### Crystals of space group C2/m that contain oxygen compared by minimum direct gaps

For 8 crystals of space group C2/m that contain oxygen the table gives minimum direct gaps. The numbers were calculated with PBE+D3(BJ), run in CP2K 2026.2. We used structures already relaxed with PBE and did not relax them again. No calculation is needed for the mean atomic mass, since the formula fixes it.

```
crystal,minimum direct gap (eV),mean atomic mass (u)
ZnGa4CdO8,0.7,42
AlGaCu2O4,1.3,36
Ga2O3,1.9,37
Li2Al3AgO6,2.7,25
Mg2As2O7,2.9,28
Mg3Zn2O5,3.0,28
Mg2ZnO3,3.1,27
Mg3ZnO4,3.3,25
```

As the minimum direct gap goes up, the mean atomic mass mostly goes down. Mg3Zn2O5 breaks this: its minimum direct gap is larger than that of Li2Al3AgO6, 3.0 eV against 2.7 eV, yet its mean atomic mass is higher, 28 u against 25 u.